For 10 crystals of space group I-42d, the table gives the band gaps as calculated with WC in FLEUR MaX-R8.1. The crystal structures had been relaxed with HSE06 beforehand. Mean atomic masses are obtained from the formulas, independently of any calculation.

\begin{tabular}{lrr}
\hline
crystal & band gap (eV) & mean atomic mass (u) \\
\hline
ZnSnAs2 & 0.000 & 83 \\
GaCuTe2 & 0.245 & 97 \\
BeGeP2 & 0.802 & 36 \\
CdGeP2 & 0.717 & 62 \\
CuBSe2 & 1.359 & 58 \\
MgGeP2 & 1.333 & 40 \\
AlCuTe2 & 1.065 & 86 \\
BePbN2 & 0.255 & 61 \\
MgSiP2 & 1.212 & 29 \\
BeGeN2 & 3.169 & 27 \\
\hline
\end{tabular}

In the table, BeGeN2 has the largest band gap, at 3.169 eV, and ZnSnAs2 has the smallest band gap, at 0.000 eV. The band gap tends to fall as the mean atomic mass rises. An exception: AlCuTe2, with a higher mean atomic mass than BePbN2 (86 u against 61 u), has a band gap of 1.065 eV, which is larger than the 0.255 eV of BePbN2. Of the crystals in the table, 4 contain germanium. Their mean band gap is 1.505 eV, against 0.689 eV for the remaining ones.